**Results for films with (001) faces: work function and density of states near the Fermi level**

Calculations with LDA in CP2K 2026.2 gave the work function and density of states near the Fermi level shown below for 10 films with (001) faces. Structures: relaxed in advance with r2SCAN, not with the method used for these values.

\begin{tabular}{lrrrr}
\hline
crystal & crystal structure & film & work function (eV) & DOS within 0.2 eV of the Fermi level (states/eV per atom) \\
\hline
CuAsS(001) & Pnma & 8.0 Å & 5.0 & 0.54 \\
TiSiGe(001) & P2/c & 6.3 Å & 4.8 & 0.50 \\
CuAgSn(001) & I4/mmm & 18.9 Å & 4.7 & 0.32 \\
TiSi2(001) & Cmcm & 5.3 Å & 4.7 & 0.47 \\
LaC2(001) & I4/mmm & 9.8 Å & 4.3 & 0.40 \\
Zr2Cu(001) & I4/mmm & 16.6 Å & 4.3 & 1.30 \\
CaBi2(001) & Cmcm & 4.5 Å & 4.2 & 0.90 \\
In2Ni3Sb2(001) & C2/m & 14.9 Å & 4.1 & 0.39 \\
Al3Fe4(001) & I4/mmm & 9.8 Å & 3.8 & 0.56 \\
Ti4VN5(001) & Immm & 14.8 Å & 3.5 & 0.48 \\
\hline
\end{tabular}

Of all entries, CuAsS(001) has the largest work function (5.0 eV). The smallest belongs to Ti4VN5(001) (3.5 eV). For these crystals, the density of states near the Fermi level is not a useful indicator of the work function. The 3 crystals that contain copper have a mean work function of 4.7 eV. The others average 4.2 eV.